The table lists minimum optical phonon frequency, maximum zone-centre phonon frequency without LO shift and mean nearest-neighbour distance for 12 crystals of space group P6_3mc, calculated with PET-OMat-S+D3(BJ) in UPET.

```
crystal  min. optical phonon at Γ (cm⁻¹)  max. phonon at Γ, no LO shift (cm⁻¹)  mean nearest-neighbour distance (Å)
In2SbI                              13.1                                 176.3                               2.9226
GaInTe2                             18.8                                 240.3                               2.7000
In3As2P                             27.2                                 312.4                               2.6000
In2SeS                              18.8                                 269.0                               2.5989
SnS2                                27.4                                 357.6                               2.5813
Ga2SeS                              19.8                                 331.0                               2.4119
Al3As2P                             45.1                                 457.1                               2.4067
Al2SeS                              24.5                                 474.2                               2.3843
ZnS                                 56.4                                 344.5                               2.3288
NbGaC2                              67.3                                 786.9                               2.0312
VInC2                               47.4                                 899.3                               1.9491
VGaC2                               69.6                                 855.3                               1.9093
```

The mean nearest-neighbour distance ranges from 1.9093 Å for VGaC2 up to 2.9226 Å for In2SbI. Crystals with a larger mean nearest-neighbour distance mostly have a lower maximum zone-centre phonon frequency without LO shift.

Al3As2P and ZnS go against this. The mean nearest-neighbour distance is 2.4067 Å for Al3As2P and 2.3288 Å for ZnS, while the maximum zone-centre phonon frequency without LO shift is 457.1 cm⁻¹ for Al3As2P and 344.5 cm⁻¹ for ZnS, so Al3As2P has the higher maximum zone-centre phonon frequency without LO shift despite its larger mean nearest-neighbour distance. The mean nearest-neighbour distance grows steadily along Al2SeS 2.3843 Å, Ga2SeS 2.4119 Å, In2SeS 2.5989 Å, where a single element is replaced by the next one down its group.